### Computed density and volume per atom for crystals that contain nickel

The table lists the density and volume per atom of 16 crystals that contain nickel, calculated with PET-OMat-S in UPET 0.3.1.

```
crystal         structure  density (g/cm³)  volume per atom (Å³)
Cs2NiF6             Fm-3m            3.925                 20.62
Ti2NiMoSi4             Pm            5.262                 14.31
AlNi                 Pnma            5.815                 12.23
SrNi2As2           I4/mmm            6.571                 17.94
Al3CoNiRu            P4mm            6.652                 12.47
LiAl3Ni12          P4/mmm            7.395                 11.12
Al2NiCu2Ag3          Amm2            8.001                 14.62
Ni2CuAgSn4           P2/m            8.193                 19.35
Fe2Ni               P-3m1            8.277                 11.39
Mn2FeCoNi10Pd2     I4/mmm            9.017                 11.79
MnFeNi9Pd            Amm2            9.025                 11.43
Co3NiSn4               R3            9.267                 15.91
Al2Ni2CuPt           P4mm            9.424                 12.63
NiWPb2O6            Fm-3m            9.578                 13.05
NiIrSiGe           Pmc2_1           10.399                 14.04
Hf4NiP             P4/mcc           12.390                 17.95
```

Among the crystals listed, Hf4NiP has the highest density (12.390 g/cm³) and Cs2NiF6 the lowest (3.925 g/cm³). For these crystals, density and volume per atom vary largely independently of one another.

The density of a crystal is obtained by dividing its mean atomic mass by its volume per atom. If mass is given in u and volume in Å³, multiplication by 1.6605 converts the result to g/cm³. Although their density is almost equal, at 8.193 g/cm³ for Ni2CuAgSn4 and 8.277 g/cm³ for Fe2Ni, the two differ markedly in volume per atom: 19.35 Å³ against 11.39 Å³.